The effective hole mass, formation energy and density shown here were calculated for 17 crystals of space group R3m that contain nitrogen with VASP at the r2SCAN level.

| crystal | hole mass (mₑ) | formation energy (eV/atom) | density (g/cm³) |
|---|---|---|---|
| Y2ScInN4 | 0.445 | -1.5207 | 6.121 |
| Sc2AlGa2N5 | 0.747 | -1.2064 | 5.415 |
| Al2Ga2InN5 | 0.677 | -0.8872 | 5.317 |
| Ga3In2N5 | 0.286 | -0.3703 | 6.457 |
| InAlN2 | 0.420 | -0.7701 | 5.455 |
| Sc2In2BN5 | 0.718 | -0.4687 | 6.173 |
| Sc2AlIn2N5 | 0.572 | -1.0664 | 6.110 |
| Ga5B2N7 | 0.497 | -0.5565 | 5.619 |
| GaInN2 | 0.189 | -0.3127 | 6.531 |
| YSc2In2N5 | 0.432 | -1.2443 | 6.318 |
| Y2Sc2InN5 | 0.436 | -1.6438 | 5.794 |
| AlB4N5 | 0.931 | -1.1664 | 3.440 |
| Sc3In2N5 | 0.511 | -1.1648 | 4.816 |
| AlB4As4N | 0.303 | -0.3296 | 4.828 |
| B5P3N2 | 0.312 | -0.3151 | 3.092 |
| Ca2AuN | 3.195 | -0.9107 | 5.976 |
| AlB4P4N | 0.400 | -0.6539 | 2.985 |

The density ranges from 2.985 g/cm³ for AlB4P4N to 6.531 g/cm³ for GaInN2. No consistent trend connects the effective hole masses to the densities in this set. The mean density is 4.356 g/cm³ among the 6 crystals that contain boron and 5.846 g/cm³ among the others.